This memo covers 12 crystals of three elements. Their shear modulus and Poisson's ratio were calculated with UPET using PET-OMat-S, and the results are tabulated below.

```
crystal            shear modulus (GPa)  Poisson's ratio
Si4SnC5 (R3m)                    151.7             0.17
MnIrB4 (Pmm2)                    147.9             0.27
Fe2NiPt (I4/mmm)                 130.9            -0.02
Al6PN5 (P3m1)                     90.3             0.25
Nb5MnGe2 (P-4m2)                  72.1             0.31
Al3Co2Ni2 (R-3m)                  62.9             0.30
LiNi2Si (Heusler)                 58.4             0.33
Ga4InP5 (R3m)                     43.6             0.25
Zr2NiPt (Amm2)                    42.9             0.37
AlBSb2 (R3m)                      36.7             0.25
TaAgW2 (Cmm2)                     33.4             0.42
CoPdSi2 (P4/mmm)                  23.9             0.43
```

There is a general tendency for the Poisson's ratio to be lower where the shear modulus is higher. This does not hold for every pair. Nb5MnGe2 has the higher shear modulus (72.1 GPa against 36.7 GPa for AlBSb2), yet its Poisson's ratio is higher: 0.31 against 0.25. The highest shear modulus belongs to Si4SnC5 (151.7 GPa) and the lowest to CoPdSi2 (23.9 GPa).